**Crystals of space group Immm that contain nitrogen: lattice parameter c, lattice parameter b and mean nearest-neighbour distance**

We calculated the lattice parameter c, lattice parameter b and mean nearest-neighbour distance of 6 crystals of space group Immm that contain nitrogen with PET-MAD-S 1.6+D3(BJ), using UPET, and collect the values below.

| crystal | c (Å) | b (Å) | mean nearest-neighbour distance (Å) |
|---|---|---|---|
| Sc2BiN3 | 9.96 | 4.735 | 2.238 |
| Sc2InN3 | 9.58 | 4.539 | 2.235 |
| YSc2N3 | 9.80 | 4.634 | 2.253 |
| Sc2AlN3 | 9.14 | 4.410 | 2.106 |
| Lu2YN3 | 10.11 | 4.763 | 2.357 |
| Sc2GaN3 | 9.22 | 4.464 | 2.157 |

The lattice parameter c is largest for Lu2YN3 at 10.11 Å and smallest for Sc2AlN3 at 9.14 Å. Every crystal holds the same place whether the table is sorted by lattice parameter c or by lattice parameter b.